Below are 19 point defects in crystals that contain nitrogen with their distance to the site's neighbours, change in volume per atom and density of states near the Fermi level. All values were calculated with PBEsol using the unnamed plane-wave code.

| crystal | crystal structure | defect | mean distance to neighbours (Å) | change in volume (%) | DOS within 0.4 eV of the Fermi level (states/eV per atom) |
|---|---|---|---|---|---|
| Zr2HfTi2N5 | C2/m | 25% Ta | 2.1947 | -1.29 | 0.4 |
| NbMoN2 | P-6m2 | W-doped, cell of 32 atoms | 2.1678 | -0.40 | 0.4 |
| Sc3GeN2 | P6_3/mmc | O-doped, cell of 36 atoms | 2.2430 | -0.34 | 0.2 |
| ZrHfTiN3 | P3m1 | 11.1% Sc | 2.2353 | -0.28 | 0.3 |
| ZrHf2Ta3N6 | P3m1 | 16.7% Nb | 2.2116 | 0.03 | 0.3 |
| Zr2HfN3 | P-3m1 | 11.1% Na | 2.3303 | 0.10 | 0.3 |
| ZrMoN2 | P-6m2 | C-doped, cell of 36 atoms | 2.2587 | 0.20 | 0.5 |
| ZrHfN | Cmmm | C-doped, cell of 24 atoms | 2.2617 | 0.70 | 0.5 |
| Hf2Ti5N7 | C2/m | 14.3% C | 2.1363 | 0.89 | 0.4 |
| Ta4Nb4CN3 | P3m1 | Sb-doped, cell of 48 atoms | 2.6526 | 1.10 | 0.4 |
| Zr2TaNb5N5 | Pmm2 | Sn-doped, cell of 26 atoms | 2.3304 | 1.62 | 0.6 |
| Zr2Ti3N5 | R-3m | Sn-doped, cell of 40 atoms | 2.1747 | 1.82 | 0.4 |
| Zr4Ta3VC4N4 | P3m1 | Bi-doped, cell of 32 atoms | 2.4619 | 2.85 | 0.5 |
| Ti4C3N | Pm-3m | S-doped, cell of 32 atoms | 2.3017 | 3.33 | 0.3 |
| WN | WC type | 5.56% La | 2.4020 | 4.59 | 0.4 |
| TaMoCN | P-6m2 | Cl-doped, cell of 32 atoms | 2.6479 | 4.89 | 0.4 |
| Ta3Nb5N8 | Pm | 20% Pb | 2.4344 | 5.87 | 0.3 |
| Hf2CrCN2 | P3m1 | 25% Pb | 2.7652 | 9.13 | 0.3 |
| Nb4N5 | I4/m | 20% P | 2.4010 | 11.10 | 0.4 |

The distance to the site's neighbours ranges from 2.1363 Å for Hf2Ti5N7 with 14.3% C up to 2.7652 Å for Hf2CrCN2 with 25% Pb. Crystals with a larger distance to the site's neighbours tend to have a larger change in volume per atom as well. O-doped Sc3GeN2 doesn't follow this tendency: its distance to the site's neighbours is larger than that of Hf2Ti5N7 with 14.3% C (2.2430 Å against 2.1363 Å), yet its change in volume per atom is smaller (-0.34 % against 0.89 %).